Band gap and Debye temperature of crystals that contain zinc

Here are calculated values for 10 crystals that contain zinc, covering band gap and Debye temperature, obtained with r2SCAN using the unnamed code. The mean atomic mass does not depend on the calculations at all, as it is fixed by the formula.

```
crystal            band gap (eV)  mean atomic mass (u)  elastic Debye temperature (K)
ZnAlInSe4 (I-4)             2.10                  74.7                         243.14
ZnGeAs2 (I-42d)             0.60                  72.0                         336.48
ZnAg2SnS4 (I-4)             0.96                  66.0                         223.29
Mg3ZnIn2 (P-62m)            0.00                  61.3                         200.67
Zn3CdSeS3 (Amm2)            1.61                  60.5                         290.61
Zn3SiGe2P6 (C2)             0.65                  46.3                         463.35
Zn3Si2GeP6 (C2)             0.89                  42.6                         487.22
ZnO (zinc blende)           1.13                  40.7                         394.94
Mg2ZnCdO4 (Amm2)            2.01                  36.3                         361.51
MnZnF6 (Fm-3m)              2.59                  29.3                         461.19
```

As a rough rule in this table, the Debye temperature is lower for crystals whose mean atomic mass is higher, although not every pair follows it. One pair that goes against the trend is Zn3SiGe2P6 and Mg2ZnCdO4. The mean atomic mass is 46.3 u for Zn3SiGe2P6 and 36.3 u for Mg2ZnCdO4, while the Debye temperature is 463.35 K and 361.51 K, so the Debye temperature of Zn3SiGe2P6 is higher despite its higher mean atomic mass. The mean Debye temperature is 429.02 K over the 3 crystals that contain germanium and 310.76 K over the others.